# A survey of point defects in crystals that contain nitrogen: computed change in volume per atom and distance to the site's neighbours

For 7 point defects in crystals that contain nitrogen, the change in volume per atom and distance to the site's neighbours listed in the table are results of calculations carried out with VASP at the BEEF-vdW level.

```
crystal	crystal structure	defect	change in volume (%)	mean distance to neighbours (Å)
GaN	zinc blende	Te-doped, cell of 32 atoms	3.9	2.2641
Si3N4	P6_3/m	Zn-doped, cell of 28 atoms	3.2	1.9369
Y4HfN5	I4/m	B-doped, cell of 30 atoms	2.0	2.4344
AlN	zinc blende	6.25% Co	0.5	1.9694
PtN2	Pa-3	Ir-doped, cell of 24 atoms	0.4	2.0928
NbN	WC type	Ge-doped, cell of 36 atoms	0.3	2.3716
MoN	P6_3/mmc	Fe-doped, cell of 32 atoms	-0.5	2.1776
```

At one end of the range of changes in volume per atom stands Te-doped GaN with 3.9 %, at the other Fe-doped MoN with -0.5 %. No consistent connection between the change in volume per atom and the distance to the site's neighbours emerges from these data.